We report the minimum direct gap and ionisation energy of 8 films that contain aluminium. Every value results from a calculation with RPBE in VASP. Before computing these values, we optimize the structures with PBEsol.

```
crystal         crystal structure    film  minimum direct gap (eV)  ionisation energy (eV)
AlN(10-10)               wurtzite  10.8 Å                    2.788                   5.505
Al2AsP(11-20)                 R3m  11.8 Å                    1.534                   5.430
AlBSbAs(11-20)                R3m   7.7 Å                    0.850                   4.868
ScAlO3(11-20)                 R3c   5.1 Å                    3.748                   6.293
Al5As2P3(100)                Imm2   7.9 Å                    1.394                   5.544
ScAlN2(10-10)                R-3m   5.3 Å                    0.557                   4.338
AlGaAsN(11-20)               P3m1   7.1 Å                    0.618                   4.886
AlGaBi2(11-20)               P3m1   4.5 Å                    1.198                   4.598
```

The minimum direct gap and the ionisation energy follow a common trend: where the minimum direct gap is larger, the ionisation energy is usually higher too. Compared with AlGaAsN(11-20), AlGaBi2(11-20) has a larger minimum direct gap (1.198 eV against 0.618 eV), yet a lower ionisation energy (4.598 eV against 4.886 eV), contrary to the trend. The 4 crystals that contain arsenic have a mean minimum direct gap of 1.099 eV, and the remaining ones a mean minimum direct gap of 2.073 eV.